**Calculated shear modulus and Poisson's ratio of crystals that contain calcium**

We collect here the shear modulus and Poisson's ratio of 11 crystals that contain calcium. PET-OMat-S calculations in UPET 0.3.1 provide every value.

<table>
<tr><th>crystal</th><th>structure</th><th>shear modulus (GPa)</th><th>Poisson's ratio</th></tr>
<tr><td>CaZnCd2O4</td><td>P3m1</td><td>20.09</td><td>0.3969</td></tr>
<tr><td>CaCdO2</td><td>P-4m2</td><td>19.47</td><td>0.3898</td></tr>
<tr><td>Ca6As3BrCl2</td><td>P31m</td><td>8.42</td><td>0.3806</td></tr>
<tr><td>Ca2SbBr</td><td>P-6m2</td><td>10.01</td><td>0.3317</td></tr>
<tr><td>CaPt2</td><td>cubic Laves</td><td>52.63</td><td>0.3168</td></tr>
<tr><td>CaMg2</td><td>P6_3/mmc</td><td>13.69</td><td>0.2988</td></tr>
<tr><td>Ba2CaN2</td><td>I4/mmm</td><td>18.46</td><td>0.2973</td></tr>
<tr><td>CaGa2C2</td><td>P2/m</td><td>58.38</td><td>0.2409</td></tr>
<tr><td>CaAlIn</td><td>P-4m2</td><td>26.42</td><td>0.2366</td></tr>
<tr><td>CaO</td><td>rock salt</td><td>72.17</td><td>0.2266</td></tr>
<tr><td>CaAl2C2</td><td>P-3m1</td><td>104.45</td><td>0.1633</td></tr>
</table>

CaZnCd2O4 has the highest Poisson's ratio in the table, 0.3969, and CaAl2C2 the lowest, 0.1633. Crystals with a higher shear modulus tend to have a lower Poisson's ratio. One exception involves CaZnCd2O4 and Ca2SbBr. Although CaZnCd2O4 has the higher shear modulus, with 20.09 GPa against 10.01 GPa, its Poisson's ratio of 0.3969 is higher than that of Ca2SbBr, 0.3317. We also find the reverse behaviour for CaCdO2 and CaMg2: the shear modulus of CaCdO2 (19.47 GPa) is higher than that of CaMg2 (13.69 GPa), but the Poisson's ratio of CaCdO2 (0.3898) is higher than that of CaMg2 (0.2988).